For 19 point defects in crystals that contain tungsten, the density of states near the Fermi level, maximum shift of a host atom and outward shift of the neighbours given here were calculated with PBE, using VASP.

```
crystal     crystal structure                                                                 defect  DOS within 0.4 eV of the Fermi level (states/eV per atom)  max. shift of a host atom (Å)  mean outward shift of neighbours (Å)
WSiC2                  P6_3mc                     C vacancy (next to 1 Si and 3 W), cell of 31 atoms                                                      0.403                          0.601                                   0.1
CrWB8                    C2/m                              B vacancy (site 1 of 4), cell of 29 atoms                                                      0.260                          0.086                                   0.0
TaAl10W                  P312                      Ta-on-Al antisite (site 2 of 5), cell of 36 atoms                                                      0.262                          0.049                                   0.0
AlRuW                    P3m1                                     W-on-Ru antisite, cell of 27 atoms                                                      0.639                          0.071                                   0.0
TiWN                     P3m1                                           Ti vacancy, cell of 26 atoms                                                      0.486                          0.053                                   0.0
W2MoC3                  P-6m2                                     W-on-Mo antisite, cell of 24 atoms                                                      0.175                          0.004                                   0.0
ZrW2                 I4_1/amd  Zr vacancy, −2.4% biaxial strain in the (001) plane, cell of 23 atoms                                                      0.747                          0.028                                   0.0
NbAlWC                  P-6m2                   Al vacancy (next to 6 Al and 6 Nb), cell of 31 atoms                                                      0.485                          0.075                                   0.0
WMoN2                    P3m1                              N vacancy (site 2 of 4), cell of 31 atoms                                                      0.409                          0.074                                   0.0
TaW3N4                   Amm2                     N vacancy (next to 1 Ta and 5 W), cell of 23 atoms                                                      0.355                          0.086                                   0.0
W3Mo5                    Pmmm                             Mo vacancy (site 1 of 4), cell of 31 atoms                                                      0.606                          0.030                                   0.0
Al10WMo                  P312                       W-on-Al antisite (site 3 of 5), cell of 36 atoms                                                      0.261                          0.056                                   0.0
WMo3Si4Ge4               P4mm             Si vacancy (next to 4 Ge, 5 Mo and 1 Si), cell of 23 atoms                                                      0.415                          0.165                                   0.0
TaWMo                    P3m1                                    Mo-on-Ta antisite, cell of 27 atoms                                                      0.495                          0.036                                   0.0
W3MoSi8                  Immm                             Si vacancy (site 3 of 3), cell of 35 atoms                                                      0.297                          0.143                                   0.0
NbW2Si6                  C2/m                                            W vacancy, cell of 26 atoms                                                      0.274                          0.114                                  -0.1
Ir2RuWO8                 Cmmm                    O vacancy (next to 2 Ir and 1 Ru), cell of 23 atoms                                                      0.447                          0.112                                  -0.1
TiW                      Cmmm                                            W vacancy, cell of 31 atoms                                                      1.334                          0.196                                  -0.1
WP2                    Cmc2_1                              P vacancy (4-fold site), cell of 35 atoms                                                      0.332                          0.279                                  -0.3
```

The values of the maximum shift of a host atom and of the density of states near the Fermi level appear largely unrelated in the present selection. The density of states near the Fermi level ranges from 0.175 states/eV per atom for the W-on-Mo antisite in W2MoC3 to 1.334 states/eV per atom for the W vacancy in TiW.